## Effective electron mass, lattice parameter a and effective hole mass for a set of crystals with the half-Heusler structure that contain antimony

LDA calculations in GPAW gave the effective electron mass, lattice parameter a and effective hole mass listed here for 8 crystals with the half-Heusler structure that contain antimony.

```
crystal  electron mass (mₑ)   a (Å)  hole mass (mₑ)
TaFeSb                  0.3  5.8326             0.9
TiRhSb                  0.6  6.0221             0.7
TiIrSb                  0.6  6.0547             0.6
ZrIrSb                  0.4  6.2356             0.4
ScPdSb                  0.8  6.2286             0.3
HfIrSb                  0.2  6.2139             0.3
YNiSb                   0.7  6.2000             0.3
ScPtSb                  1.1  6.2528             0.2
```

The largest lattice parameter a belongs to ScPtSb (6.2528 Å), the smallest to TaFeSb (5.8326 Å). Crystals with a larger effective hole mass mostly have a smaller lattice parameter a. ZrIrSb goes against this: its effective hole mass is larger than that of HfIrSb (0.4 mₑ against 0.3 mₑ), yet its lattice parameter a is larger (6.2356 Å against 6.2139 Å).